# Formation energy, density and mean nearest-neighbour distance of crystals that contain sulfur

For 15 crystals that contain sulfur, I calculated formation energy, density and mean nearest-neighbour distance with SevenNet-l3i5+D3(BJ) in SevenNet, and the table collects them. The column for mean atomic mass doesn't depend on the calculations at all, only on the formula.

```
crystal        structure  mean atomic mass (u)  formation energy (eV/atom)  density (g/cm³)  mean nearest-neighbour distance (Å)
Bi2Sb2Te2Se3S         Cm                118.57                      -0.284              7.0                                 2.85
WSeS                 R3m                 98.29                      -0.767              9.0                                 2.45
HfSeS              P-3m1                 96.51                      -1.524              7.0                                 2.58
CdHgS2              P3m1                 94.28                      -0.446              6.1                                 2.55
As2Te2S              R3m                 87.42                      -0.052              6.2                                 2.72
Hf3PtS8             P2/m                 82.25                      -1.351              6.6                                 2.49
Zn3CdHg2S6            Cm                 75.17                      -0.595              5.6                                 2.40
ZrHf3S8             R-3m                 73.60                      -1.680              5.5                                 2.54
SrHfS3              P4mm                 72.46                      -1.841              5.0                                 2.57
Sb2S3               Pnma                 67.94                      -0.392              4.8                                 2.55
MgCdSeS              R3m                 61.94                      -0.963              4.0                                 2.49
Zr3HfS8            P-4m2                 59.05                      -1.480              4.8                                 2.56
SiSbS3               R-3                 49.20                      -0.503              3.7                                 2.26
Na3SbS4            I-43m                 39.87                      -0.904              3.1                                 2.56
Al6Cd4SO12         I-43m                 36.33                      -2.352              4.0                                 1.88
```

For Na3SbS4 the density is 3.1 g/cm³, the lowest in the set, whereas WSeS reaches 9.0 g/cm³, the highest. There is a tendency for mean atomic mass and density to rise together: where the mean atomic mass is higher, the density is usually higher too. Against the tendency, CdHgS2 and Hf3PtS8 stand the other way round in density: CdHgS2 has the higher mean atomic mass (94.28 u vs. 82.25 u), but a density of 6.1 g/cm³, which is lower than 6.6 g/cm³. Although its atoms are heavier, CdHgS2 is less dense than Hf3PtS8, because they take up more room: 25.720 Å³ per atom against 20.700 Å³. Density is mean atomic mass over volume per atom, so the extra space outweighs the extra mass. Mean density: 6.8 g/cm³ for the 4 crystals that contain selenium, 5.0 g/cm³ for all the others. Some of the crystals listed exist only on paper, and calculations of this kind do not settle whether all of them can be made.